Results for films that contain arsenic: density of states near the Fermi level and surface energy

Below are 11 films that contain arsenic with their density of states near the Fermi level and surface energy, each calculated with PBE using SIESTA.

| crystal | crystal structure | film | DOS within 0.2 eV of the Fermi level (states/eV per atom) | surface energy (J/m²) |
|---|---|---|---|---|
| Cs2ZrAsP(100) | Immm | 10.3 Å | 0.87 | 0.3 |
| NiSnAs2(11-20) | R3m | 8.0 Å | 0.58 | 0.3 |
| ZnPtAs2(11-20) | R3m | 6.1 Å | 0.46 | 0.4 |
| CoAgAs4(11-20) | R-3m | 8.4 Å | 0.62 | 0.4 |
| LaZn2InAs(100) | P4/nmm | 4.7 Å | 0.49 | 0.6 |
| BaNi2As2(001) | C2/m | 3.9 Å | 0.51 | 0.7 |
| Ba2AuPtAs2(11-20) | P-6m2 | 8.9 Å | 0.58 | 0.8 |
| BaNiCuAs2(100) | I-4m2 | 8.4 Å | 0.75 | 0.8 |
| NiAs2(001) | Pa-3 | 11.6 Å | 0.28 | 0.9 |
| SrCoNiAs2(100) | I-4m2 | 4.0 Å | 0.64 | 0.9 |
| VAs(001) | Pnma | 6.3 Å | 0.85 | 1.6 |

Across the table, the density of states near the Fermi level does not follow the surface energy in any obvious way.